Calculated density of states near the Fermi level, distance to the site's neighbours and change in volume per atom for point defects in crystals that contain oxygen

For 15 point defects in crystals that contain oxygen, the density of states near the Fermi level, distance to the site's neighbours and change in volume per atom were calculated with PBEsol using the unnamed code, and the results are given below.

| crystal | crystal structure | defect | DOS within 0.4 eV of the Fermi level (states/eV per atom) | mean distance to neighbours (Å) | change in volume (%) |
|---|---|---|---|---|---|
| VO2 | P4_2/mnm | Y-doped, cell of 24 atoms | 0.46 | 2.183 | 5.574 |
| CrIn2TeO8 | Cmmm | Br-doped, cell of 24 atoms | 0.20 | 2.322 | 5.322 |
| CaNi3O4 | Pm-3n | S-doped, cell of 32 atoms | 0.41 | 2.067 | 3.656 |
| La3AlO | Pm-3m | S-doped, cell of 40 atoms | 0.70 | 2.660 | 3.567 |
| LaTiO3 | Pnma | 8.33% F | 0.51 | 2.148 | 1.598 |
| ReWO6 | Pmma | N-doped, cell of 32 atoms | 0.14 | 1.838 | 0.556 |
| KLaRuO4 | I4mm | 5% N, +3% biaxial strain in the (001) plane | 0.66 | 1.734 | 0.169 |
| Nb4O5 | P4_2/nmc | 10% N | 0.36 | 2.104 | -0.368 |
| Ti2O | CdI2 type | Mn-doped, cell of 27 atoms | 0.50 | 2.252 | -0.611 |
| BaRu2O6 | P-31m | Mn-doped, cell of 27 atoms | 0.41 | 1.872 | -1.128 |
| NbV3O8 | C2/m | Ru-doped, cell of 48 atoms | 0.47 | 1.995 | -1.139 |
| NbO | Pm-3m | 16.7% W | 0.48 | 2.057 | -1.186 |
| Sr6TaO8 | Fm-3m | Na-doped, cell of 30 atoms | 0.23 | 2.587 | -1.224 |
| NaNiO2 | C2/m | 25% N | 0.28 | 1.910 | -1.773 |
| InCu3O2 | R-3m | Ni-doped, cell of 24 atoms | 0.21 | 1.822 | -2.388 |

Comparing the density of states near the Fermi level with the change in volume per atom across the table reveals no clear pattern. Grouping the crystals shows that the 3 which contain lanthanum reach a mean density of states near the Fermi level of 0.62 states/eV per atom, against 0.35 states/eV per atom for the others.